Table of shear modulus, minimum direct gap, mean nearest-neighbour distance and density for crystals that contain titanium

The following table contains the shear modulus, minimum direct gap, mean nearest-neighbour distance and density of 16 crystals that contain titanium. These values were obtained by calculation with PBEsol, run in GPAW 26.7.0.

```
crystal         structure  shear modulus (GPa)  minimum direct gap (eV)  mean nearest-neighbour distance (Å)  density (g/cm³)
BaSrHfTiO6          F-43m                106.7                    2.471                                2.155             6.89
SrTi2PbO6           Fm-3m                107.1                    1.947                                2.118             6.75
TiCd2SnO6              R3                 46.9                    2.305                                2.021             6.56
TiPdSi       half-Heusler                 62.8                    1.532                                2.518             6.16
BaSrZrTiO6          F-43m                102.0                    2.386                                2.157             5.77
CaTi2PbO6            Pmm2                 36.1                    2.585                                1.964             5.77
TiSnC2              P-4m2                 53.1                    1.447                                2.079             5.49
ZrHfTiSiO8             P2                 62.3                    2.668                                1.883             5.49
CsTiTlBr6            P3m1                  3.7                    1.490                                2.705             4.99
TiSiC2                R3m                 63.9                    1.362                                1.930             3.57
TiSnS4                I-4                 10.1                    1.217                                2.289             3.25
Ti2SiGeN4O2            P1                 40.4                    2.568                                1.756             3.19
MgTiS3                R-3                 34.3                    1.100                                2.404             2.98
TiSiN2O                Cc                 43.6                    2.512                                1.717             2.81
TiCO4               F-43m                 34.7                    3.815                                1.444             2.10
TiSiO4              F-43m                 25.4                    4.337                                1.662             1.86
```

- Crystals with a higher density tended to have a higher shear modulus as well.
- Compared with TiSiN2O, CsTiTlBr6 had a higher density, 4.99 g/cm³ against 2.81 g/cm³, and yet a lower shear modulus, 3.7 GPa against 43.6 GPa, contrary to the tendency.
- The tendency was likewise broken by CaTi2PbO6 relative to TiSiC2. With 5.77 g/cm³, the density of CaTi2PbO6 was higher than the 3.57 g/cm³ of TiSiC2, whereas the shear modulus of CaTi2PbO6 was lower, at 36.1 GPa compared with 63.9 GPa.
- The highest shear modulus in the table was that of SrTi2PbO6 (107.1 GPa), and the lowest was that of CsTiTlBr6 (3.7 GPa).
- Averaged over the 3 crystals that contain strontium, the shear modulus was 105.3 GPa, and over the remaining ones 39.8 GPa.